# Results for crystals of four elements: minimum direct gaps

Below are 17 crystals of four elements. Their minimum direct gaps come from calculations with mBJ, run in VASP. Before these calculations, each structure had been relaxed with r2SCAN. Keep in mind that the mean atomic mass is fixed by the formula. It is not an outcome of the calculations.

```
crystal              minimum direct gap (eV)  mean atomic mass (u)
CaGeH2O4 (I-42d)                       6.662                    22
SrCaTi2O6 (P4/mmm)                     3.075                    32
ZrTi2Ge3O9 (P4/mmm)                    2.367                    37
LuYAl2O6 (P2_1/c)                      4.776                    41
NbAlSn2O6 (Amm2)                       1.747                    45
BaCaZr2O6 (Fm-3m)                      4.208                    46
Y2GaInO6 (R3)                          4.947                    46
BaHfAl2O6 (R32)                        4.586                    47
SrZr2SnO6 (P4/mmm)                     3.765                    48
Ti2SnPbO6 (Amm2)                       1.995                    52
Ta3NbN4O4 (Cm)                         2.913                    63
NbInPb2O6 (P4/mmm)                     2.265                    72
ScTaPb2O6 (P4/mmm)                     3.008                    74
AlIn3Sb2As2 (C2)                       0.784                    96
Mg5Hg2Te6Se (Imm2)                     1.955                    98
Ge2SnTe2Se (Cm)                        0.693                   100
Sn7Te3Se3S (Cm)                        0.197                   106
```

Most crystals with a higher mean atomic mass have a smaller minimum direct gap. This is a tendency, not a strict rule. Not every pair fits. Compare ScTaPb2O6 (mean atomic mass 74 u, minimum direct gap 3.008 eV) with NbAlSn2O6 (mean atomic mass 45 u, minimum direct gap 1.747 eV). The mean atomic mass is higher for ScTaPb2O6, and yet the minimum direct gap is larger.

Of all the crystals here, CaGeH2O4 has the largest minimum direct gap, with 6.662 eV. The smallest minimum direct gap is found for Sn7Te3Se3S, with 0.197 eV. The 13 crystals that contain oxygen have a mean minimum direct gap of 3.563 eV. For the rest, the mean is 0.907 eV.

It is worth remembering that some of these crystals exist only on paper. Calculations of this kind cannot show whether all of them can be made.